**Calculated density, maximum atomic spin moment and mean nearest-neighbour distance of crystals that contain manganese**

Calculations with PBE in VASP gave the density, maximum atomic spin moment and mean nearest-neighbour distance of 14 crystals that contain manganese. These values are collected in the table. Mean atomic mass depends only on the formula. It is not a result of the calculations.

\begin{tabular}{lrrrr}
\hline
crystal & density (g/cm³) & max. spin moment of an atom (μB) & mean nearest-neighbour distance (Å) & mean atomic mass (u) \\
\hline
MnCu2SnSe2S2 (P-42\_1m) & 4.848 & 4.11 & 2.40 & 65 \\
Mn2AuPd (Pmmm) & 11.258 & 3.73 & 2.72 & 103 \\
Y2MnNiO6 (P-6m2) & 5.163 & 3.49 & 1.97 & 39 \\
Mn3SeS2 (I-4m2) & 3.613 & 4.36 & 2.47 & 51 \\
Mn3Au3O8 (R32) & 8.217 & 3.38 & 1.96 & 63 \\
HfMnW (Imma) & 14.129 & 1.08 & 2.70 & 139 \\
MnFe3 (C2/m) & 8.457 & 1.87 & 2.43 & 56 \\
MnCd2Rh (Heusler) & 9.245 & 3.73 & 2.82 & 96 \\
MnFe5Co4 (P4/mmm) & 8.268 & 2.79 & 2.45 & 57 \\
Mn2AlGa2 (Cmmm) & 6.400 & 2.58 & 2.60 & 55 \\
MnCdSe2 (P3m1) & 4.861 & 4.34 & 2.58 & 81 \\
Mn3Co3Ge2 (Amm2) & 8.596 & 1.96 & 2.49 & 61 \\
MnSe (wurtzite) & 4.245 & 4.39 & 2.57 & 67 \\
MnCdTe2 (I-42d) & 5.160 & 4.27 & 2.77 & 106 \\
\hline
\end{tabular}

MnSe has the largest maximum atomic spin moment in the table, at 4.39 μB. HfMnW has the smallest, at 1.08 μB. In most pairs of crystals, the one with the larger maximum atomic spin moment has the lower density.

Mn2AuPd and Mn2AlGa2 break the tendency. With 3.73 μB, the maximum atomic spin moment of Mn2AuPd is larger than the 2.58 μB of Mn2AlGa2. Its density, 11.258 g/cm³, is higher than the 6.400 g/cm³ of Mn2AlGa2. The crystals that contain selenium number 4. They have a mean maximum atomic spin moment of 4.30 μB. For the rest it is 2.89 μB.